### Mean nearest-neighbour distance and density of crystals of three elements

For 13 crystals of three elements, the mean nearest-neighbour distance and density were calculated with r2SCAN, using the unnamed code, and are listed in the table. Mean atomic masses are derived from the formulas and are not outputs of the calculations.

```
crystal            mean nearest-neighbour distance (Å)  mean atomic mass (u)  density (g/cm³)
La2InSi (Amm2)                                    3.01                   105             5.91
SnPb2S3 (P-3m1)                                   2.95                   105             6.71
LiLaGa6 (P4/mmm)                                  2.85                    71             6.15
Hg3Te2Se (P3m1)                                   2.76                   156             7.73
YAg2P2 (I4/mmm)                                   2.63                    73             6.55
MnAlRe (I4mm)                                     2.50                    89            11.63
Si5Ge5Pb2 (P3m1)                                  2.43                    76             5.24
SnSeO (P2_13)                                     2.33                    71             6.88
ZnIn2F4 (I4/mmm)                                  2.25                    53             5.25
Hf4Ti3N7 (R-3m)                                   2.19                    68            10.56
Sr2FeO3 (Immm)                                    2.16                    47             5.16
Lu3GaO6 (R3)                                      2.07                    69             9.19
La2Ti2O7 (Cmc2_1)                                 1.98                    44             5.78
```

In most cases, a crystal whose mean atomic mass is higher also has a larger mean nearest-neighbour distance. Compare MnAlRe with LiLaGa6: the mean atomic mass is 89 u for MnAlRe and 71 u for LiLaGa6, so MnAlRe has the higher mean atomic mass. Its mean nearest-neighbour distance, however, is smaller, 2.50 Å against 2.85 Å. Lu3GaO6 and ZnIn2F4 likewise depart from the pattern. The mean atomic mass is higher for Lu3GaO6 (69 u) than for ZnIn2F4 (53 u), whereas the mean nearest-neighbour distance is smaller for Lu3GaO6 (2.07 Å) than for ZnIn2F4 (2.25 Å). The largest mean nearest-neighbour distance in the table belongs to La2InSi, at 3.01 Å, and the smallest to La2Ti2O7, at 1.98 Å.